### Volume per atom and density across crystals that contain tantalum

This table gives calculated volume per atom and density for 16 crystals that contain tantalum. The calculations used PBEsol and were run in VASP. No calculation was needed for the mean atomic mass. It is fixed by each formula.

| crystal | volume per atom (Å³) | density (g/cm³) | mean atomic mass (u) |
|---|---|---|---|
| Zr3Ta5N8 (Amm2) | 10.90 | 12.290 | 80.7 |
| Li3TaTe2Se2 (F-43m) | 32.27 | 3.955 | 76.9 |
| LiTa2AgO6 (R3) | 11.42 | 8.326 | 57.3 |
| HfTa2N3 (P-3m1) | 10.74 | 15.008 | 97.1 |
| TaMo3 (P2/m) | 15.85 | 12.282 | 117.2 |
| Ti2Ta3Si2C3 (R3m) | 12.89 | 9.417 | 73.1 |
| LuTaO4 (Pmn2_1) | 20.78 | 5.592 | 70.0 |
| TiTaRe2 (P4mm) | 15.38 | 16.225 | 150.3 |
| Ta2NbN3 (Cm) | 10.65 | 12.909 | 82.8 |
| Ta2NbSiC2 (P-3m1) | 12.88 | 10.896 | 84.5 |
| LuYTa2O8 (P2) | 11.83 | 8.817 | 62.8 |
| TaVBe2P2 (P-6m2) | 11.51 | 7.499 | 52.0 |
| TaGeC2 (P6_3mc) | 13.26 | 8.694 | 69.4 |
| Li2TaNbP2Cl2 (P-6m2) | 17.08 | 5.112 | 52.6 |
| TaRu2 (cubic Laves) | 15.10 | 14.044 | 127.7 |
| TaNbN2 (P321) | 11.24 | 11.152 | 75.5 |

The density is highest for TiTaRe2 (16.225 g/cm³) and lowest for Li3TaTe2Se2 (3.955 g/cm³). The mean atomic mass mostly goes up with the density. LuYTa2O8 and Li3TaTe2Se2 go against this. LuYTa2O8 has the higher density (8.817 g/cm³ against 3.955 g/cm³), yet its mean atomic mass is lower (62.8 u against 76.9 u). Li3TaTe2Se2 has heavier atoms than LuYTa2O8, yet it is less dense. Its atoms just take up more space: 32.27 Å³ each for Li3TaTe2Se2, 11.83 Å³ for LuYTa2O8. In the table, 3 crystals contain lithium. Their mean density is 5.798 g/cm³, compared with 11.140 g/cm³ for the rest. Keep in mind that some of these crystals have only been described on paper. The calculations do not tell us whether all of them can be made.